Results for crystals of space group R32: formation energy and band gap

Listed here are formation energy and band gap for 15 crystals of space group R32. The values were obtained from calculations with LDA in VASP. Values of mean atomic mass are taken from the formula and were not calculated. The band gaps from LDA are usually smaller than the measured values.

| crystal | formation energy (eV/atom) | mean atomic mass (u) | band gap (eV) |
|---|---|---|---|
| Ru5Mo3 | 0.146 | 99.15 | 0.0 |
| Ta5Mo3 | 0.038 | 149.07 | 0.0 |
| Au5Sb | 0.035 | 184.44 | 0.0 |
| Au5Pd | −0.040 | 181.88 | 0.0 |
| Au5Sn | −0.058 | 183.93 | 0.0 |
| AlIn3O6 | −2.275 | 46.74 | 1.9 |
| TaNbH2O6 | −2.376 | 37.19 | 2.1 |
| Sr6MgCdIr2O12 | −2.513 | 56.31 | 0.0 |
| AlInO3 | −2.625 | 37.96 | 2.7 |
| SrTiAl2O6 | −3.248 | 28.54 | 1.9 |
| BaHfAl2O6 | −3.353 | 46.58 | 3.2 |
| MgHfAl2O6 | −3.423 | 35.28 | 3.9 |
| SrHfAl2O6 | −3.472 | 41.61 | 3.8 |
| YAlO3 | −3.541 | 32.78 | 4.2 |
| CaHfAl2O6 | −3.541 | 36.85 | 4.0 |

Where the band gap is larger, the formation energy is usually lower. Not all crystals follow this pattern. For AlIn3O6, the band gap is 1.9 eV and thus larger than the 0.0 eV of Sr6MgCdIr2O12, while the formation energy of AlIn3O6 (−2.275 eV/atom) is higher than that of Sr6MgCdIr2O12 (−2.513 eV/atom). No monotonic trend in band gap is found down the group in the series MgHfAl2O6 3.9 eV, CaHfAl2O6 4.0 eV, SrHfAl2O6 3.8 eV, BaHfAl2O6 3.2 eV, in which only one element is varied.